A table of shear modulus, Poisson's ratio and volume per atom for crystals that contain gallium

For each of 6 crystals that contain gallium, we calculated the shear modulus, Poisson's ratio and volume per atom with PET-MAD-S 1.6+D3(BJ), using UPET, and the results are collected in the table below.

| crystal | shear modulus (GPa) | Poisson's ratio | volume per atom (Å³) |
|---|---|---|---|
| ZnBeGaCuS4 (I-4) | 40.54 | 0.2956 | 17.37 |
| YSc4Al4GaN10 (C2) | 154.85 | 0.2106 | 10.13 |
| AlGa3Bi2As2 (Cm) | 32.97 | 0.2475 | 26.70 |
| Ga6TeSe3S2 (Cm) | 19.28 | 0.2410 | 24.38 |
| GaSb (wurtzite) | 31.44 | 0.2475 | 28.42 |
| GaAs (wurtzite) | 40.84 | 0.2443 | 22.46 |

The volume per atom runs against the shear modulus here. In most pairs of crystals, the one with the higher shear modulus has the smaller volume per atom. One exception is worth pointing out: AlGa3Bi2As2 has a higher shear modulus than Ga6TeSe3S2 (32.97 GPa against 19.28 GPa), but its volume per atom is larger, 26.70 Å³ compared with 24.38 Å³. Of all the crystals in the table, GaSb has the largest volume per atom, at 28.42 Å³, and YSc4Al4GaN10 the smallest volume per atom, at 10.13 Å³. Not every crystal in this list is necessarily one that can be made. Calculations of this kind cannot settle that question, and some of the crystals exist only on paper.